The table holds the change in volume per atom, distance to the site's neighbours, substitution energy and maximum gap near the Fermi level of 11 yttrium-doped crystals. All values are my own calculations with PBEsol, run in VASP 6.6.1.

| crystal | crystal structure | defect | change in volume (%) | mean distance to neighbours (Å) | substitution energy (eV) | max. gap near the Fermi level (eV) |
|---|---|---|---|---|---|---|
| ZrO2 | rutile | Y-doped, cell of 24 atoms | 2.530 | 2.2258 | 2.374 | 3.7 |
| HfSiO4 | I4_1/amd | Y-doped, cell of 36 atoms | 2.182 | 2.2788 | 2.979 | 5.3 |
| MgZn2O3 | P3m1 | Y-doped, cell of 36 atoms | 3.049 | 2.1504 | −0.525 | 0.9 |
| BaSrCa2Sn2 | Pmn2_1 | Y-doped, cell of 24 atoms | −0.667 | 3.1139 | 0.393 | 0.3 |
| Zr2SiGeO8 | I-4 | Y-doped, cell of 24 atoms | 2.834 | 2.3007 | 2.059 | 4.1 |
| GdB3O6 | C2/c | Y-doped, cell of 40 atoms | −0.510 | 2.4869 | −0.130 | 3.1 |
| La2O3 | Ia-3 | Y-doped, cell of 40 atoms | −1.184 | 2.3092 | −0.267 | 3.4 |
| ScAlO3 | Pnma | Y-doped, cell of 40 atoms | 1.301 | 2.3425 | −0.081 | 4.6 |
| GdBi2IO4 | P4/mmm | Y-doped, cell of 32 atoms | −0.361 | 2.3773 | −0.218 | 1.4 |
| MgZnO2 | R3m | Y-doped, cell of 32 atoms | 3.696 | 2.1216 | −0.460 | 1.1 |
| MgZn3O4 | P3m1 | Y-doped, cell of 32 atoms | 3.587 | 2.1164 | −0.591 | 0.9 |

Crystals with a larger change in volume per atom mostly have a smaller distance to the site's neighbours, though not without exceptions. Compare Y-doped GdB3O6 with Y-doped La2O3: the first has the larger change in volume per atom (−0.510 % against −1.184 %) and still the larger distance to the site's neighbours (2.4869 Å against 2.3092 Å). These are neutral defects. Any atoms added or removed are exchanged with the pure elements.